For each of 10 crystals that contain vanadium, the table shows the mean nearest-neighbour distance and formation energy. These figures were computed with r2SCAN, using VASP 6.6.1.

| crystal | mean nearest-neighbour distance (Å) | formation energy (eV/atom) |
|---|---|---|
| VNi2Si (Pmc2_1) | 2.3033 | -0.270 |
| VRh12Sb3 (Im-3m) | 2.7039 | -0.311 |
| V3Si (P6_3/mmc) | 2.5993 | -0.335 |
| ZrTiVSi6 (P2) | 2.5423 | -0.434 |
| NbVC (P4/nmm) | 2.0567 | -0.585 |
| VPt2Si3 (Pmc2_1) | 2.4300 | -0.630 |
| TiVW2N2 (C222_1) | 2.0760 | -0.721 |
| Nb2VB6 (R-3m) | 1.9612 | -0.731 |
| TaVRu2O8 (Cmm2) | 1.9260 | -2.098 |
| V2CdO6 (C2/m) | 1.7709 | -2.324 |

Where the formation energy is higher, the mean nearest-neighbour distance is mostly larger too. VNi2Si and V3Si go against this. Although VNi2Si has the higher formation energy of the two (-0.270 eV/atom and -0.335 eV/atom), its mean nearest-neighbour distance of 2.3033 Å is smaller than the 2.5993 Å of V3Si.

These results say nothing about whether each crystal can actually be made. Some are known only from calculations.